## Distance to the site's neighbours, change in volume per atom and density of states near the Fermi level for a set of point defects in crystals that contain niobium

Here we collect calculated distance to the site's neighbours, change in volume per atom and density of states near the Fermi level for 8 point defects in crystals that contain niobium. The calculations used HSE12s and were run in the unnamed plane-wave code.

| crystal | crystal structure | defect | mean distance to neighbours (Å) | change in volume (%) | DOS within 0.4 eV of the Fermi level (states/eV per atom) |
|---|---|---|---|---|---|
| Nb | bcc | Lu-doped, cell of 32 atoms | 2.9682 | 1.494 | 1.206 |
| Nb3Si | Pm-3n | Ge-doped, cell of 32 atoms | 2.8705 | 0.408 | 0.874 |
| Nb2AlC | P6_3/mmc | 12.5% Cd | 3.0089 | 1.178 | 0.320 |
| Nb3S4 | P6_3/m | P-doped, cell of 28 atoms | 2.5356 | −0.072 | 0.280 |
| Sr3NbAl2O9 | P-3m1 | 16.7% La | 2.6984 | −0.009 | 0.248 |
| BaNb4O6 | P4/mmm | Sb-doped, cell of 33 atoms | 2.1966 | 2.600 | 0.177 |
| NbAlRu2 | Heusler | Si-doped, cell of 32 atoms | 2.6177 | −0.639 | 0.156 |
| NbN | WC type | Fe-doped, cell of 36 atoms | 2.2535 | −0.614 | 0.080 |

Crystals with a larger distance to the site's neighbours mostly have a higher density of states near the Fermi level as well, though this is a tendency and not a strict rule. The trend does not hold for Nb2AlC with 12.5% Cd and Lu-doped Nb. The distance to the site's neighbours is 3.0089 Å for Nb2AlC with 12.5% Cd and 2.9682 Å for Lu-doped Nb, while the density of states near the Fermi level is 0.320 states/eV per atom and 1.206 states/eV per atom respectively, so the density of states near the Fermi level of Nb2AlC with 12.5% Cd is lower. Of all the crystals listed, Lu-doped Nb has the highest density of states near the Fermi level, at 1.206 states/eV per atom. The lowest value belongs to Fe-doped NbN, at 0.080 states/eV per atom.